## Elastic constant C44, elastic constant C11 and transverse speed of sound computed for crystals that contain molybdenum

Calculations with PET-OMat-S in UPET 0.3.1 yielded the elastic constant C44, elastic constant C11 and transverse speed of sound of 10 crystals that contain molybdenum, which are listed below.

| crystal | structure | C44 (GPa) | C11 (GPa) | transverse speed of sound (km/s) |
|---|---|---|---|---|
| TiNb2MoN4 | P3m1 | 202.0 | 519.46 | 5.11 |
| Ti2NbMoC4 | R3m | 189.0 | 498.50 | 5.09 |
| Ti3Al2Mo3C4 | P3m1 | 130.7 | 310.67 | 4.42 |
| Al5CuWMo | P4/mmm | 98.7 | 255.66 | 3.87 |
| Al3Mo5 | I4/mcm | 70.9 | 336.86 | 3.50 |
| VMo3 | Fm-3m | 74.0 | 407.41 | 3.15 |
| TiMoSe2 | P-3m1 | 129.9 | 179.36 | 3.04 |
| TaMo2 | CdI2 type | 98.9 | 348.78 | 2.64 |
| TiPt2Mo5 | P-4m2 | 50.7 | 375.91 | 2.43 |
| TiAlCoMo | F-43m | 50.8 | 182.04 | 2.31 |

The data suggest that the transverse speed of sound is generally higher in crystals whose elastic constant C44 is higher. One departure from the trend involves TaMo2 and Al3Mo5: TaMo2 has the higher elastic constant C44 of the two (98.9 GPa versus 70.9 GPa) but the lower transverse speed of sound (2.64 km/s versus 3.50 km/s).